The table lists the volume per atom and density of 12 crystals of three elements, which we calculate with r2SCAN in the unnamed plane-wave code. The formula alone gives the mean atomic mass, so this column is not a calculated result.

| crystal | structure | volume per atom (Å³) | density (g/cm³) | mean atomic mass (u) |
|---|---|---|---|---|
| Al4AsP3 | Amm2 | 21.1 | 2.71 | 34 |
| Al5InP6 | Pmm2 | 21.3 | 2.83 | 36 |
| Mn3PO7 | R3m | 11.6 | 4.02 | 28 |
| LaTiAl4 | P6/mmm | 20.1 | 4.05 | 49 |
| CaCd2Sb2 | P-3m1 | 28.9 | 5.83 | 102 |
| CrW3O12 | Pmm2 | 13.6 | 6.09 | 50 |
| SiGe4Pb3 | P-43m | 28.9 | 6.76 | 118 |
| Zr3HfO8 | P-4m2 | 11.2 | 7.14 | 48 |
| Ag2HN | R3m | 13.3 | 7.23 | 58 |
| VMoGe4 | Cmmm | 14.8 | 8.19 | 73 |
| In4CoPd | P4/mmm | 20.5 | 8.42 | 104 |
| NbMoN2 | P3m1 | 10.4 | 8.65 | 54 |

As a tendency, the table pairs a higher density with a higher mean atomic mass. NbMoN2 and SiGe4Pb3 go against this tendency. The density of NbMoN2 is higher (8.65 g/cm³ against 6.76 g/cm³), yet its mean atomic mass is lower (54 u against 118 u). Although the atoms of SiGe4Pb3 are heavier, it is the less dense of the two because they take up more room, with a volume per atom of 28.9 Å³ against 10.4 Å³ for NbMoN2. NbMoN2 has the highest density in the table, 8.65 g/cm³, and Al4AsP3 has the lowest density, 2.71 g/cm³.